Crystals of two elements: calculated volume per atom, maximum zone-centre phonon frequency without LO shift and formation energy

Calculations with UPET at the PET-OMat-S level supply the volume per atom, maximum zone-centre phonon frequency without LO shift and formation energy of the 14 crystals of two elements assembled in the table.

```
crystal    structure  volume per atom (Å³)  max. phonon at Γ, no LO shift (cm⁻¹)  formation energy (eV/atom)
Ta2B            Pbcn                14.899                                 706.3                      −0.324
TaCu       NiAs type                16.404                                 359.9                       0.618
LaAl2    cubic Laves                22.583                                 316.1                      −0.509
Li3La         P4/mmm                27.037                                 311.7                       0.261
GaFe           P2_13                13.253                                 280.8                      −0.059
CoSb3           Im-3                23.656                                 254.7                      −0.172
MnCu5           Cmmm                12.197                                 246.8                       0.050
Ge3Pb           P3m1                28.623                                 246.3                       0.188
AgMo3         P4/mmm                16.467                                 241.8                       0.425
Ti8Cr         I4/mmm                16.613                                 240.4                       0.073
Ni3Ag          Fm-3m                12.510                                 233.2                       0.284
AgRu3     Cu3Au type                14.628                                 214.7                       0.607
TiAu2         I4/mmm                17.129                                 204.4                      −0.468
Th2Cu         I4/mcm                25.700                                 132.3                      −0.082
```

The volumes per atom do not follow the formation energies in any recognisable way across these crystals. Those 3 crystals in the table that contain silver show a mean volume per atom of 14.535 Å³, the rest one of 19.827 Å³.